# Calculated density, minimum direct gap and volume per atom for crystals that contain chlorine

For 6 crystals that contain chlorine, the density, minimum direct gap and volume per atom below were calculated with BLYP in SIESTA 5.4.2.

| crystal | structure | density (g/cm³) | minimum direct gap (eV) | volume per atom (Å³) |
|---|---|---|---|---|
| Cs3ScCl6 | Fm-3m | 2.8 | 4.0 | 38.566 |
| Rb3ScCl6 | Fm-3m | 2.4 | 3.9 | 35.293 |
| K3ScCl6 | Fm-3m | 1.9 | 3.9 | 32.700 |
| Zn2PCl | P-4m2 | 3.0 | 0.6 | 27.075 |
| Li2AgCl3 | C2/m | 3.1 | 3.3 | 20.095 |
| SnHClO | Pmm2 | 3.7 | 1.6 | 19.328 |

Crystals with a larger volume per atom mostly have a larger minimum direct gap. One exception: Zn2PCl has a larger volume per atom than Li2AgCl3 (27.075 Å³ against 20.095 Å³), while its minimum direct gap is smaller (0.6 eV against 3.3 eV). The 3 crystals that contain scandium have a mean minimum direct gap of 3.9 eV, the others one of 1.8 eV.